For 7 crystals of space group P2/c, the minimum optical phonon frequency, lattice parameter c and bulk modulus were calculated with SevenNet-0 using SevenNet and are given below.

```
crystal  min. optical phonon at Γ (cm⁻¹)  c (Å)  bulk modulus (GPa)
TaAuO4                              35.8  5.118                  53
ZrHfSi4                             75.1  4.898                 130
YNbO4                              121.1  5.377                 134
HfTiSi4                             94.7  6.121                 137
ZrNbSi4                             83.1  4.885                 138
Zr4CN                               75.2  5.815                 156
Hf4CN                               53.4  5.724                 162
```

At the extremes of minimum optical phonon frequency lie YNbO4, with 121.1 cm⁻¹, and TaAuO4, with 35.8 cm⁻¹. The lattice parameter c varies without a discernible dependence on the minimum optical phonon frequency.